Calculated with PBEsol in VASP, the elastic constant C13 and effective hole mass of 12 crystals that contain nitrogen are collected in the table below.

```
crystal	structure	C13 (GPa)	hole mass (mₑ)
ScInN2	R3m	90	0.929
Y2InN3	I4/mmm	103	0.367
YGaN2	R3m	87	2.208
YScInN3	I4mm	121	0.375
NaN3	R-3m	20	2.232
AlB3P2N2	P3m1	57	0.384
Hf2SeN2	P-3m1	96	0.377
AlB2PN2	I-4m2	137	0.369
Al2GaBN4	I-42m	171	0.599
SrCa2N2	P-3m1	53	1.418
InSiCN	P3m1	80	0.530
Li6I3N	P-3m1	15	1.151
```

Effective hole mass and elastic constant C13 tend to move in opposite directions here, with some exceptions. Against the tendency, ScInN2 shows a larger effective hole mass than AlB3P2N2 (0.929 mₑ vs. 0.384 mₑ), while its elastic constant C13 is higher (90 GPa vs. 57 GPa).

At the top of the elastic constant C13 range sits Al2GaBN4 with 171 GPa. At the bottom is Li6I3N with 15 GPa. Similar effective hole mass does not guarantee similar elastic constant C13: YGaN2 (2.208 mₑ, 87 GPa) and NaN3 (2.232 mₑ, 20 GPa) are a case in point. Averaged over the 3 crystals that contain boron, the elastic constant C13 is 122 GPa, against 74 GPa for the rest.

Whether every crystal listed here can actually be made is not something these calculations establish. Some of them exist only on paper.